## Computed minimum optical phonon frequency and volume per atom of selected crystals that contain germanium

This table contains calculated values of minimum optical phonon frequency and volume per atom for 17 crystals that contain germanium. All calculations were done in tblite 0.8.0 using GFN1-xTB.

| crystal | min. optical phonon at Γ (cm⁻¹) | volume per atom (Å³) |
|---|---|---|
| Co4Si3Ge (R3) | 144.53 | 11.6 |
| Ti4GeC3 (P-43m) | 84.97 | 15.0 |
| Si5GeC2 (Cm) | 146.64 | 16.1 |
| SiGe (NiAs type) | 63.79 | 18.6 |
| Si2Ge3Sn2C (R3m) | −47.82 | 21.9 |
| Si3Ge (R3m) | 79.37 | 22.5 |
| Si5GeSn2 (Cmm2) | 50.92 | 23.6 |
| SiGe3 (R3m) | 57.32 | 23.7 |
| Si3Ge4Sn (I-42m) | 59.17 | 24.0 |
| SiGe9 (Imm2) | 55.53 | 24.1 |
| Si3GeSn (R3m) | 31.84 | 24.3 |
| Si5Ge5Sn2 (Pm) | −35.48 | 24.5 |
| Si2GeSn (Pmm2) | 57.24 | 24.7 |
| SiGe2Sn (Pmm2) | 43.84 | 25.5 |
| Si3GeSn2 (I-4m2) | 28.46 | 25.7 |
| SiGeSn (Cm) | 43.91 | 25.8 |
| Ge5Sn3 (P-43m) | 34.19 | 27.1 |

A larger volume per atom usually goes together with a lower minimum optical phonon frequency in this table. Si2GeSn has a larger volume per atom than Si2Ge3Sn2C (24.7 Å³ against 21.9 Å³), but its minimum optical phonon frequency is higher (57.24 cm⁻¹ against −47.82 cm⁻¹). The same kind of exception occurs for SiGeSn and Si5Ge5Sn2. Although SiGeSn has the larger volume per atom of the two (25.8 Å³ against 24.5 Å³), its minimum optical phonon frequency is higher: 43.91 cm⁻¹ against −35.48 cm⁻¹. The highest minimum optical phonon frequency in the table is that of Si5GeC2, 146.64 cm⁻¹, and the lowest is that of Si2Ge3Sn2C, −47.82 cm⁻¹. The volume per atom of Si5Ge5Sn2 is 24.5 Å³ and that of Si2GeSn is 24.7 Å³, almost equal. Their minimum optical phonon frequencies differ clearly, −35.48 cm⁻¹ against 57.24 cm⁻¹. A negative number in the column of phonon frequencies stands for an imaginary frequency. Such a frequency means that this form of the structure is not stable.